### Notes on formation energy, elastic constant C11 and transverse speed of sound of crystals of space group P-43m

This table holds the formation energy, elastic constant C11 and transverse speed of sound of 12 crystals of space group P-43m, calculated with PET-OMat-S in UPET.

```
crystal     formation energy (eV/atom)  C11 (GPa)  transverse speed of sound (km/s)
GeC7                              0.69        640                              7.98
Si5C3                             0.14        283                              6.53
GaAl3N4                          −1.21        282                              5.52
SiSn3C4                           0.56        236                              4.06
Mg4OsN4                           0.07        228                              3.64
Zr4Co4Sb3P                       −0.77        265                              3.27
Zn3BeS4                          −0.86        109                              3.25
Si5Sn3                            0.15         97                              3.08
TiSi3Ge4                          0.23         88                              2.53
In4AsP3                          −0.23         81                              2.50
Ga3InSb4                         −0.12         65                              2.16
Rb4MoSe4                         −0.82         26                              1.38
```

The elastic constant C11 ranges from 26 GPa for Rb4MoSe4 to 640 GPa for GeC7. As a rule in this table, a higher transverse speed of sound goes together with a higher elastic constant C11. I note SiSn3C4 against Zr4Co4Sb3P as an exception: the transverse speed of sound is 4.06 km/s vs. 3.27 km/s, so the transverse speed of sound of SiSn3C4 is higher, while its elastic constant C11, 236 GPa, is lower than the 265 GPa I get for Zr4Co4Sb3P.